## Crystals of three elements compared by minimum direct gap, density and mean nearest-neighbour distance

The table below lists the minimum direct gap, density and mean nearest-neighbour distance of 8 crystals of three elements, calculated with optB86b-vdW in VASP.

```
crystal           minimum direct gap (eV)  density (g/cm³)  mean nearest-neighbour distance (Å)
SrCaO4 (I422)                         3.0            4.199                                1.856
TiSiC2 (P3m1)                         0.9            3.534                                1.938
TaVS5 (P2_1/m)                        0.8            3.573                                2.193
Na3ClO (Pm-3m)                        2.2            2.210                                2.431
MgSiAs2 (I-42d)                       1.2            3.533                                2.440
Al4Sb3As (Amm2)                       0.5            4.049                                2.587
AlAuTe2 (I-42d)                       0.2            6.588                                2.676
Pb4TeSe3 (Pm-3m)                      0.2            8.109                                3.126
```

- On the whole, crystals with a larger mean nearest-neighbour distance tend to have a smaller minimum direct gap, although the trend is not without exceptions.
- The tendency does not hold for Na3ClO and TiSiC2. With a larger mean nearest-neighbour distance (2.431 Å against 1.938 Å), Na3ClO still has a larger minimum direct gap (2.2 eV against 0.9 eV).
- In the table, Pb4TeSe3 has the largest mean nearest-neighbour distance and SrCaO4 the smallest, with values of 3.126 Å and 1.856 Å respectively.